The numbers in this table are calculated, not measured: layer spacing, energy above the bulk and maximum atomic spin moment for 8 sheets that contain iron, from rVV10 runs in the unnamed plane-wave code.

| crystal | form | layer spacing (Å) | energy above the bulk (J/m²) | max. spin moment of an atom (μB) |
|---|---|---|---|---|
| MnFeH4O4 | 2 layers | 4.601 | 0.625 | 4.2 |
| FeCl3 | 2 layers | 5.763 | 0.263 | 3.8 |
| FeBr2 | 2 layers | 6.204 | 0.302 | 3.5 |
| CdFeBr4 | 2 layers | 6.208 | 0.281 | 3.5 |
| MnFeP2Te6 | 2 layers | 6.326 | 0.454 | 3.0 |
| TiFeI6 | 2 layers | 6.590 | 0.343 | 3.4 |
| FeI2 | 2 layers | 6.716 | 0.311 | 3.4 |
| FeClO | 3 layers | 7.799 | 0.320 | 3.1 |

MnFeH4O4 comes out with the largest maximum atomic spin moment, 4.2 μB. The smallest maximum atomic spin moment belongs to MnFeP2Te6, at 3.0 μB. Roughly speaking, maximum atomic spin moment runs against layer spacing: a larger layer spacing mostly goes with a smaller maximum atomic spin moment. FeI2 and MnFeP2Te6 don't fit this. The layer spacing of FeI2 is larger (6.716 Å vs. 6.326 Å), but its maximum atomic spin moment of 3.4 μB is larger than the 3.0 μB of MnFeP2Te6.